Zinc-doped crystals that contain phosphorus with their computed distance to the site's neighbours and change in volume per atom

Listed are 9 zinc-doped crystals that contain phosphorus together with their distance to the site's neighbours and change in volume per atom. The numbers come from calculations with CHGNet 0.3.0, run in the chgnet package.

| crystal | crystal structure | defect | mean distance to neighbours (Å) | change in volume (%) |
|---|---|---|---|---|
| SrCuP | P6_3/mmc | Zn-doped, cell of 24 atoms | 2.40 | 0.8 |
| AlGaIn2P4 | R3m | Zn-doped, cell of 32 atoms | 2.41 | 0.2 |
| AlGa2In2P5 | R3m | Zn-doped, cell of 30 atoms | 2.41 | 0.2 |
| AlGaInP3 | P3m1 | Zn-doped, cell of 24 atoms | 2.40 | 0.1 |
| GaP | wurtzite | Zn-doped, cell of 36 atoms | 2.38 | 0.0 |
| GaInAsP | R3m | Zn-doped, cell of 28 atoms | 2.46 | 0.0 |
| AlGa3SbP3 | P3m1 | Zn-doped, cell of 32 atoms | 2.46 | -0.1 |
| AlGa2InSb3P | Pm | Zn-doped, cell of 32 atoms | 2.57 | -0.1 |
| AlIn6Sb4P3 | R3m | Zn-doped, cell of 42 atoms | 2.52 | -1.4 |

There is a general tendency for a larger distance to the site's neighbours to go with a smaller change in volume per atom. Do not expect it to hold for every pair. The trend does not hold for Zn-doped AlGaIn2P4 compared with Zn-doped GaP. Although Zn-doped AlGaIn2P4 has the larger distance to the site's neighbours, 2.41 Å against 2.38 Å, its change in volume per atom of 0.2 % is larger than the 0.0 % of Zn-doped GaP. Of all entries, Zn-doped AlGa2InSb3P has the largest distance to the site's neighbours (2.57 Å) and Zn-doped GaP has the smallest distance to the site's neighbours (2.38 Å).